The maximum atomic spin moments reported here for 15 crystals of four elements are calculated values. They were obtained with Quantum ESPRESSO 7.5, using WC. All calculations were performed on structures previously relaxed with PBEsol. The column for the mean atomic mass contains no calculated results, since this quantity is determined by the formula. Whether every one of these crystals can be synthesised cannot be determined from such calculations, and some are known only as hypothetical structures.

| crystal | max. spin moment of an atom (μB) | mean atomic mass (u) |
|---|---|---|
| MnCo2NiPd12 (I4/mmm) | 3.80 | 94.3 |
| MnGa4FeO8 (F-43m) | 3.86 | 37.0 |
| CoNiCu3Pt (P3m1) | 1.77 | 83.9 |
| HfFe2PbO6 (R3) | 3.47 | 59.3 |
| Hf2TiTaO8 (P2) | 0.50 | 59.5 |
| LiMg2Mn3O8 (R3m) | 2.20 | 24.9 |
| FePb2TeO6 (Fm-3m) | 3.51 | 69.4 |
| ZrTi2TaO8 (Cmm2) | 0.32 | 41.3 |
| CoPtRhRu (P4mm) | 1.45 | 114.5 |
| FeAg2GeTe4 (I-42m) | 2.78 | 106.8 |
| FeCoPtMo (P4/nmm) | 2.70 | 101.5 |
| MgTi4CoO8 (F-43m) | 0.00 | 28.8 |
| MnFe2Ni5Pd4 (Pmm2) | 3.33 | 73.8 |
| ZnFe2Co4Si (R-3m) | 2.73 | 55.1 |
| Ta5NbFe2S12 (P321) | 0.42 | 74.7 |

The maximum atomic spin moment does not follow the mean atomic mass in any clear way for these crystals. A mean maximum atomic spin moment of 0.27 μB is obtained for the 3 crystals that contain titanium, compared with 2.67 μB for the rest. The largest maximum atomic spin moment in the table is found for MnGa4FeO8, at 3.86 μB, and the smallest for MgTi4CoO8, at 0.00 μB.